Point defects in crystals that contain selenium: maximum gap near the Fermi level and outward shift of the neighbours

In VASP 6.6.1, with PBE+D3(BJ), the maximum gap near the Fermi level and outward shift of the neighbours were calculated for 13 point defects in crystals that contain selenium, and the table reports the results.

```
crystal    crystal structure                                                                                                 defect  max. gap near the Fermi level (eV)  mean outward shift of neighbours (Å)
SiSe2                   Ibam                                                                           Se vacancy, cell of 35 atoms                                 1.5                                 -0.05
WTeSe                  P-6m2                                                                    Se-on-Te antisite, cell of 24 atoms                                 0.8                                 -0.04
GaIn5Se5S               P3m1                                                             Se vacancy (site 2 of 5), cell of 35 atoms                                 0.8                                  0.15
WMoSeS3                 P3m1                                                       Se-on-S antisite (site 3 of 3), cell of 24 atoms                                 0.7                                  0.02
Sn4Se3S5                  Pm                                                      Se-on-Sn antisite (site 3 of 4), cell of 24 atoms                                 0.7                                 -0.03
Mo4Se3S5                  Pm                                                       Se-on-S antisite (site 1 of 5), cell of 24 atoms                                 0.6                                  0.03
WMoTeSe3                P3m1                                                                     Mo-on-W antisite, cell of 24 atoms                                 0.6                                  0.00
Ga2SeS                P6_3mc  Se-on-Ga antisite (next to 1 Ga and 3 Se), −1.5% biaxial strain in the (0001) plane, cell of 32 atoms                                 0.6                                  0.24
GaInSe2                P-6m2                                                                    In-on-Ga antisite, cell of 32 atoms                                 0.4                                  0.13
SnSeS                   P3m1                                 Se vacancy, +0.8% biaxial strain in the (0001) plane, cell of 26 atoms                                 0.4                                  0.21
Sb4Te5Se                  Pm                                                             Sb vacancy (site 3 of 4), cell of 29 atoms                                 0.3                                 -0.04
InSe                P6_3/mmc                                                                    In-on-Se antisite, cell of 32 atoms                                 0.3                                 -0.07
WMoSe4                 P-6m2                                Mo vacancy, +0.75% biaxial strain in the (0001) plane, cell of 23 atoms                                 0.2                                 -0.06
```

The largest outward shift of the neighbours in the table belongs to the Se-on-Ga antisite in Ga2SeS (0.24 Å), the smallest to the In-on-Se antisite in InSe (-0.07 Å). The maximum gap near the Fermi level gives no clear indication of the outward shift of the neighbours here. The 3 crystals that contain gallium have a mean outward shift of the neighbours of 0.17 Å, the others one of 0.00 Å.